Crystals of space group P4/mmm that contain fluorine: volume per atom and band gap

We calculated the volume per atom and band gap of 8 crystals of space group P4/mmm that contain fluorine with PBE. The calculations used CP2K. The table gives the results. The mean atomic mass follows directly from the composition. It is not computed.

| crystal | volume per atom (Å³) | mean atomic mass (u) | band gap (eV) |
|---|---|---|---|
| NbOF2 | 16.517 | 36.7 | 0.0 |
| RbWAs2F | 22.204 | 87.6 | 0.0 |
| BaSrF4 | 18.976 | 50.2 | 6.4 |
| BiClF2 | 28.814 | 70.6 | 1.7 |
| RbWP2F | 20.579 | 70.1 | 0.0 |
| RbWN2F | 14.014 | 63.3 | 0.0 |
| SrCaF4 | 15.452 | 33.9 | 6.7 |
| BaCaF4 | 17.468 | 42.2 | 6.1 |

BiClF2 has the largest volume per atom, 28.814 Å³. RbWN2F has the smallest volume per atom, 14.014 Å³. In most cases, a larger volume per atom goes with a higher mean atomic mass. An exception is NbOF2. Its volume per atom of 16.517 Å³ is larger than the 14.014 Å³ of RbWN2F. Its mean atomic mass of 36.7 u is lower than the 63.3 u of RbWN2F. In the series RbWN2F 14.014 Å³, RbWP2F 20.579 Å³, RbWAs2F 22.204 Å³, one element moves down its group. The volume per atom rises at each step.